Gathered in the table are 8 films with (110) faces, together with their surface energy and mean nearest-neighbour distance as calculated with LAMMPS using MEAM.

```
crystal      crystal structure    film  surface energy (J/m²)  mean nearest-neighbour distance (Å)
Pd(110)                    fcc   7.0 Å                   1.73                               2.6638
NiPt(110)               P4/mmm   7.6 Å                   2.18                               2.5850
Ni2Cu3(110)             I4/mmm   7.0 Å                   1.53                               2.4748
Fe(110)                    bcc   8.0 Å                   2.35                               2.4552
Co(110)                    fcc   8.7 Å                   2.09                               2.4222
Fe5Co2(110)               C2/m   3.8 Å                   2.35                               2.4167
MnCo(110)            CsCl type   9.9 Å                   1.79                               2.4054
AlN(110)           zinc blende  20.1 Å                   1.80                               1.8831
```

Although the mean nearest-neighbour distances of Fe5Co2(110) (2.4167 Å) and MnCo(110) (2.4054 Å) are almost equal, their surface energies differ markedly, at 2.35 J/m² and 1.79 J/m². Across the table, the mean nearest-neighbour distance and the surface energy appear largely unrelated.